The table contains 10 films that contain lithium together with their surface energy, mean nearest-neighbour distance, ionisation energy and minimum direct gap, which were calculated with PBE in Quantum ESPRESSO 7.5.

```
crystal         crystal structure    film  surface energy (J/m²)  mean nearest-neighbour distance (Å)  ionisation energy (eV)  minimum direct gap (eV)
Li4AgCl5(100)              I4/mmm   7.5 Å                  0.184                               2.3430                    6.27                     3.09
Li6TeO6(10-11)                R-3  15.0 Å                  0.468                               1.9285                    4.93                     2.69
Li3Sb(0001)              P6_3/mmc   4.2 Å                  0.385                               2.6120                    3.06                     1.25
Li3PSe2S2(110)               Fmm2   5.8 Å                  0.267                               2.2356                    5.45                     2.28
LiGaO2(110)                P4/mmm   6.4 Å                  0.415                               1.9312                    5.58                     0.95
LiI(110)                rock salt   6.4 Å                  0.211                               2.9105                    5.54                     3.24
Li2HfF6(11-20)              P-31m   7.5 Å                  0.845                               1.8978                    7.62                     4.52
Na2LiF3(10-10)              P-3m1   8.2 Å                  0.639                               2.0390                    6.82                     5.19
LiAg3Cl4(100)                C2/m  19.1 Å                  0.223                               2.6208                    6.02                     1.62
LiAlO2(11-20)                R-3m  12.7 Å                  1.956                               1.9168                    5.83                     3.57
```

I found that a higher surface energy usually went together with a smaller mean nearest-neighbour distance. The trend was broken by LiAg3Cl4(100) and Li4AgCl5(100): although the surface energy of LiAg3Cl4(100) (0.223 J/m²) was higher than that of Li4AgCl5(100) (0.184 J/m²), its mean nearest-neighbour distance (2.6208 Å) was larger than that of Li4AgCl5(100) (2.3430 Å). LiI(110) came out with the largest mean nearest-neighbour distance, 2.9105 Å, and Li2HfF6(11-20) with the smallest mean nearest-neighbour distance, 1.8978 Å.